Each of the 11 films that contain silicon in this table has its mean nearest-neighbour distance, density of states near the Fermi level and work function from a PBEsol calculation run in the unnamed code.

```
crystal,crystal structure,film,mean nearest-neighbour distance (Å),DOS within 0.2 eV of the Fermi level (states/eV per atom),work function (eV)
Si3C(11-20),R3m,8.2 Å,1.995,0.29,4.683
Si2Ge4Sn3C(100),Imm2,6.0 Å,2.278,0.25,4.625
Ni2SiGe(001),P2_1,9.2 Å,2.287,0.31,4.610
CoRuSi2(001),P2_1,4.6 Å,2.330,0.73,4.656
Rh2SiGe(010),Pmc2_1,12.9 Å,2.369,0.34,4.640
VSi2(11-20),P6_222,5.3 Å,2.446,0.82,4.380
YCu2Si2(100),I4/mmm,3.9 Å,2.449,0.38,4.110
HfTiSi2(100),Pmn2_1,7.4 Å,2.478,0.59,3.835
VReSi4(100),C2/m,7.7 Å,2.503,0.68,4.497
Hf3TiTa2Si4(100),–,"14 Å, Ti at the surface",2.546,0.74,4.187
HfTiSi2Ge2(110),F222,10.7 Å,2.560,0.48,4.100
```

As a rule, though not without exceptions, the mean nearest-neighbour distance is smaller where the work function is larger. The rule does not hold for every pair. CoRuSi2(001) has a larger work function than Si2Ge4Sn3C(100) (4.656 eV against 4.625 eV), yet a larger mean nearest-neighbour distance (2.330 Å against 2.278 Å). Across the table, mean nearest-neighbour distances run from 1.995 Å for Si3C(11-20) to 2.560 Å for HfTiSi2Ge2(110).